Calculated values of net spin moments per atom follow for 10 crystals of space group Cmcm. Method: r2SCAN. Program: VASP. The structures had been relaxed beforehand with PBE+U. The mean atomic mass comes from the formula, not from the calculations.

| crystal | mean atomic mass (u) | net moment per atom (μB) |
|---|---|---|
| SrLaFeO4 | 49.5 | 0.000 |
| Cr2AlF9 | 25.2 | 0.000 |
| MnGa3Fe2O9 | 34.7 | 0.000 |
| VAl2F9 | 23.0 | 0.000 |
| BaV2B2O7 | 31.1 | 0.000 |
| Rb2VOF4 | 39.2 | 0.125 |
| HfInNiF7 | 48.5 | 0.200 |
| Na2CrOF4 | 23.7 | 0.250 |
| CoMoO3F2 | 34.4 | 0.429 |
| Cr2CdO5 | 37.0 | 0.500 |

MnGa3Fe2O9 (34.7 u) and CoMoO3F2 (34.4 u) are close in mean atomic mass, yet their net spin moment per atom values, 0.000 μB and 0.429 μB, differ clearly. In this set, the net spin moment per atom does not follow the mean atomic mass in any clear way.